Calculations with PBEsol in GPAW 26.7.0 gave the lattice parameter a, density and density of states near the Fermi level of 10 crystals of space group I4mm that contain iridium, which are listed here.

```
crystal    a (Å)  density (g/cm³)  DOS within 0.2 eV of the Fermi level (states/eV per atom)
BaIn2AgIr   4.56            9.049                                                       0.59
KLaIrO4     3.89            7.608                                                       0.51
ZrIrSi3     4.06            7.697                                                       0.40
CaIrSi3     4.18            6.118                                                       0.38
NaIrSi3     4.02            5.954                                                       0.36
SrIrGe3     4.45            8.288                                                       0.34
LaIrSi3     4.26            7.736                                                       0.32
ScIrSi3     4.06            6.630                                                       0.32
LaIrGe3     4.41            9.310                                                       0.29
CoNiIrSi6   3.83            6.486                                                       0.28
```

The density ranges from 5.954 g/cm³ for NaIrSi3 to 9.310 g/cm³ for LaIrGe3. In most cases, a larger lattice parameter a goes with a higher density.

The tendency does not hold for CaIrSi3 and KLaIrO4. Although CaIrSi3 has the larger lattice parameter a, 4.18 Å compared with 3.89 Å, its density of 6.118 g/cm³ is lower than the 7.608 g/cm³ of KLaIrO4. The 6 crystals that contain silicon have a mean density of 6.770 g/cm³, the others one of 8.564 g/cm³.